### Crystals of space group P4/mmm and their lattice parameter c, density of states near the Fermi level and volume per atom

For 10 crystals of space group P4/mmm, the lattice parameter c, density of states near the Fermi level and volume per atom were calculated with PW91. The calculations were run in Quantum ESPRESSO, and the results are collected in the table below.

| crystal | c (Å) | DOS within 0.2 eV of the Fermi level (states/eV per atom) | volume per atom (Å³) |
|---|---|---|---|
| TiIn | 4.27 | 0.8 | 19.2 |
| TaW2Mo | 3.21 | 0.4 | 16.5 |
| TiAl | 4.07 | 0.9 | 16.2 |
| ZrHfCN | 4.62 | 0.2 | 12.4 |
| ZrTaC2 | 4.57 | 0.3 | 12.0 |
| ZrHfN2 | 4.57 | 0.3 | 11.9 |
| ZrTiC2 | 4.53 | 0.2 | 11.7 |
| HfTaCN | 4.54 | 0.3 | 11.5 |
| ZrNbN2 | 4.51 | 0.5 | 11.5 |
| ZrVC2 | 4.42 | 0.5 | 11.1 |

The 5 crystals that contain carbon have a mean density of states near the Fermi level of 0.3 states/eV per atom. For the others, the mean is 0.6 states/eV per atom. The table shows a tendency for the lattice parameter c to decrease as the density of states near the Fermi level increases. The tendency does not hold for ZrTaC2 and ZrTiC2. Of the two, ZrTaC2 has the higher density of states near the Fermi level, at 0.3 states/eV per atom compared with 0.2 states/eV per atom. Its lattice parameter c, however, is larger: 4.57 Å compared with 4.53 Å.